**Crystals that contain carbon: minimum direct gaps**

Below are the minimum direct gaps of 13 crystals that contain carbon. They were calculated, not measured. The method was PBE+D3, and the program was CP2K. Each crystal structure was first relaxed with PBE. The present values were calculated afterwards. Mean atomic masses come from the formulas alone. No calculation was needed for them.

```
crystal            mean atomic mass (u)  minimum direct gap (eV)
SiCO4 (Cc)                         17.3                      6.5
Si2CN4 (Aea2)                      17.7                      4.4
BaMgC2O6 (R-3m)                    28.2                      4.2
NaLi3C2O6 (C2/m)                   13.7                      4.0
SiC (wurtzite)                     20.0                      4.0
SnCO4 (I-4)                        32.5                      3.4
Si4SnC5 (R3m)                      29.1                      2.7
Si4SnC5 (P3m1)                     29.1                      2.3
SiSnC2 (P3m1)                      42.7                      2.1
SnC (wurtzite)                     65.4                      1.6
SnC (P6_3mc)                       65.4                      1.5
SnC (R3m)                          65.4                      1.5
SnC (zinc blende)                  65.4                      1.5
```

In most pairs of crystals, the one with the higher mean atomic mass has the smaller minimum direct gap. Compare Si2CN4 with NaLi3C2O6. Si2CN4 has the higher mean atomic mass of the two, 17.7 u against 13.7 u. Its minimum direct gap is still larger, 4.4 eV against 4.0 eV. This pair is an exception. The mean minimum direct gap is 2.1 eV for the 8 crystals that contain tin. For the rest it is 4.6 eV.